Crystals that contain zinc: calculated band gap and effective hole mass

This memo covers 12 crystals that contain zinc. Their band gap and effective hole mass come from TPSS calculations run in VASP and are given in the table that follows. The structures used here were first relaxed with PBEsol. The tabulated values were then calculated on those fixed structures.

```
crystal,band gap (eV),hole mass (mₑ)
Cs4ZnCl6 (Im-3m),4.339,2.80
MgZnSi2N4 (Pc),3.517,1.14
MgZn2Se3 (I-4m2),1.904,0.34
Zn3CdS4 (P3m1),1.830,0.52
CdZnS2 (P3m1),1.645,0.44
MgZn2In2O6 (R3m),1.035,1.27
ZnCdTe2 (P3m1),1.030,0.24
ZnCdSe2 (P3m1),0.977,0.26
Zn4Te3Se (R3m),0.892,0.22
Mg6Zn2Te7Se (Imm2),0.751,0.49
Zn3CdO4 (Amm2),0.406,0.26
Zn3CdO4 (P-43m),0.335,0.22
```

- Of the crystals listed, Cs4ZnCl6 has the largest band gap (4.339 eV) and Zn3CdO4 (P-43m) has the smallest band gap (0.335 eV).
- Sorting by effective hole mass and by band gap gives broadly similar orders, since crystals with a larger effective hole mass tend to have a larger band gap.
- MgZn2In2O6 and MgZn2Se3 go against this tendency. The effective hole mass of MgZn2In2O6 (1.27 mₑ) is larger than that of MgZn2Se3 (0.34 mₑ), yet its band gap (1.035 eV) is smaller than the band gap of MgZn2Se3 (1.904 eV).
- Splitting the table by whether the crystals contain oxygen gives a mean band gap of 0.592 eV for those 3 crystals and 1.876 eV for the rest.